### Computed minimum direct gaps across crystals that contain indium

This table holds calculated minimum direct gaps for 12 crystals that contain indium. The method was r2SCAN+D3(BJ), and the program was VASP 6.6.1. Before these calculations, the geometries were relaxed with PBEsol. The mean atomic mass was not computed in these runs. It is set by the composition.

```
crystal,minimum direct gap (eV),mean atomic mass (u)
InAlN2 (Pmc2_1),1.818,42
InAlSb2 (F-43m),0.972,96
AlInP2 (Pmc2_1),2.097,51
Ga4InAs5 (I-4m2),0.665,77
AlInSbAs (P3m1),0.362,85
CsInSe3 (P2_1/c),1.834,97
CsInTe3 (P2_1/c),1.465,126
InCuO2 (P6_3/mmc),1.167,53
Cs2InAgCl6 (Fm-3m),1.440,70
GaIn3Cu4O8 (P2/m),0.776,50
GaIn2N3 (Cmcm),0.575,57
Al2Ga2InP5 (I-4m2),1.654,46
```

- Of all entries, AlInP2 shows the largest minimum direct gap, 2.097 eV. At the other end is AlInSbAs, with 0.362 eV.
- In this set, the minimum direct gap does not follow the mean atomic mass.
- Mean atomic mass: 96 u for InAlSb2, 97 u for CsInSe3. Minimum direct gap: 0.972 eV and 1.834 eV. Close in the first, clearly apart in the second.